The table lists Fermi velocity and volume per atom for 17 crystals that contain copper. All values were calculated with LDA in VASP 6.6.1.

```
crystal   structure  mean Fermi velocity (×10⁵ m/s)  volume per atom (Å³)
GaCu           P3m1                            9.16                  13.4
TiCoCu2        P4mm                            2.96                  11.7
CuAgAuSn      F-43m                           11.20                  16.6
TiAlCu2        P4mm                            3.77                  13.0
NiCuRh2          Cm                            2.06                  12.0
Cu2SeO           C2                            4.83                  14.2
Ni2CuRu        Cmmm                            2.42                  11.1
Cu2W         P6/mmm                            2.85                  12.4
AlCuPt2      I4/mmm                            9.71                  13.4
LaInCu2     Heusler                            5.40                  18.8
ZnCuO2         P3m1                            2.28                  11.1
AlCuO2         P4mm                            1.77                  10.1
Cu3Ru        P4/mmm                            4.39                  11.6
CuPbO2       P4/mmm                            4.66                  13.0
GaCuSe2      P4/mmm                            7.83                  17.3
CoCuAgIr       P3m1                            2.92                  13.0
Ta2CuRu      I4/mmm                            4.78                  14.7
```

The volume per atom is largest for LaInCu2 (18.8 Å³). It is smallest for AlCuO2 (10.1 Å³). A higher Fermi velocity mostly goes with a larger volume per atom. This is a tendency, not a strict rule. One exception is AlCuPt2. Its Fermi velocity of 9.71 ×10⁵ m/s exceeds the 5.40 ×10⁵ m/s of LaInCu2. Its volume per atom, 13.4 Å³, is nevertheless smaller than the 18.8 Å³ of LaInCu2. Cu3Ru and Cu2W likewise run against the tendency. The Fermi velocity of Cu3Ru, 4.39 ×10⁵ m/s, is higher than that of Cu2W, 2.85 ×10⁵ m/s. The volume per atom of Cu3Ru, 11.6 Å³, is still smaller than that of Cu2W, 12.4 Å³.

LDA usually gives volumes slightly smaller than measured. Densities therefore come out slightly too high.